The table lists the mean nearest-neighbour distance, minimum optical phonon frequency and elastic constant C11 of 13 crystals that contain lead, calculated with SevenNet-l3i5 in SevenNet 0.13.0.

| crystal | structure | mean nearest-neighbour distance (Å) | min. optical phonon at Γ (cm⁻¹) | C11 (GPa) |
|---|---|---|---|---|
| HfAl2PbO6 | P-3m1 | 1.942 | 48 | 179.4 |
| Si5SnPbC5 | P3m1 | 1.991 | 33 | 259.4 |
| Sc2SnPbO6 | R-3 | 2.115 | 48 | 204.6 |
| La2TiPbO6 | R-3 | 2.126 | 63 | 182.9 |
| TaRuPb2O6 | P4/mmm | 2.146 | -44 | 296.0 |
| HgPbO3 | R32 | 2.243 | 34 | 159.9 |
| BaSrPb2O6 | P4/mmm | 2.332 | -95 | 204.0 |
| GeSnPbC | P3m1 | 2.403 | 35 | 85.4 |
| Zn4PbTe2Se3 | R3m | 2.596 | 12 | 63.2 |
| Ge2SnPb | R3m | 2.691 | 32 | 63.8 |
| CdFeCoPb | P4mm | 2.746 | 76 | 108.5 |
| Si2Sn3Pb3 | P3m1 | 2.771 | 18 | 50.6 |
| Cs2Pb3Bi | R-3m | 3.649 | -64 | 32.9 |

TaRuPb2O6 shows the highest elastic constant C11 in the table (296.0 GPa), while Cs2Pb3Bi shows the lowest elastic constant C11 (32.9 GPa). Where the elastic constant C11 is higher, the mean nearest-neighbour distance is usually smaller. TaRuPb2O6 has a higher elastic constant C11 than HfAl2PbO6 (296.0 GPa against 179.4 GPa), yet its mean nearest-neighbour distance is larger, at 2.146 Å against 1.942 Å. The mean elastic constant C11 is 204.5 GPa for the 6 crystals that contain oxygen and 94.8 GPa for all other crystals in the table.

In the table, negative phonon frequencies denote imaginary frequencies, which indicate that the structure is not stable in this form.